### Crystals that contain gallium: elastic constant C11 and estimated Vickers hardness

The table lists 18 crystals that contain gallium. For each one it gives the elastic constant C11 and estimated Vickers hardness. All values were calculated with PET-MAD-S 1.6 in UPET 0.3.1.

```
crystal          structure  C11 (GPa)  estimated Vickers hardness (GPa)
Al5GaN6               P31m      374.5                             18.67
Al2Ga3InN6            P31m      342.8                             16.07
Al3GaIn2N6            P3m1      306.7                             13.59
GaN            zinc blende      273.9                             16.64
AlGa3In4N8             P-4      226.8                             12.08
AlGa2As2N            I-4m2      170.8                              7.83
Ga2InP3               P3m1      133.7                              6.28
AlGaInP3              P3m1      132.6                              6.15
GaInP2               P-4m2      131.3                              5.95
Al3GaInAs5             R3m      118.7                              5.49
Ga2InAs3              P3m1      107.8                              5.11
Al3GaSb2As2           P3m1      104.1                              4.93
GaAl3As4             P-43m      102.6                              6.02
AlGaIn4As6            P3m1       99.7                              4.46
Al3Ga3Sb5As           P3m1       98.1                              4.67
AlGaIn4Sb2As4         P3m1       93.0                              3.87
Al2GaSb3             I-4m2       91.6                              4.04
GaInSb2              P-4m2       80.0                              3.62
```

- Al5GaN6 has the highest elastic constant C11 in the table, with 374.5 GPa. GaInSb2 has the lowest elastic constant C11, with 80.0 GPa.
- As a rule, a higher estimated Vickers hardness comes with a higher elastic constant C11. There may be exceptions.
- Not all crystals follow it. GaAl3As4 has a higher estimated Vickers hardness than Al3GaInAs5, 6.02 GPa versus 5.49 GPa. Its elastic constant C11, however, is lower: 102.6 GPa versus 118.7 GPa.
- Take the 6 crystals that contain nitrogen. On average, their elastic constant C11 is 282.6 GPa. The other crystals average 107.8 GPa.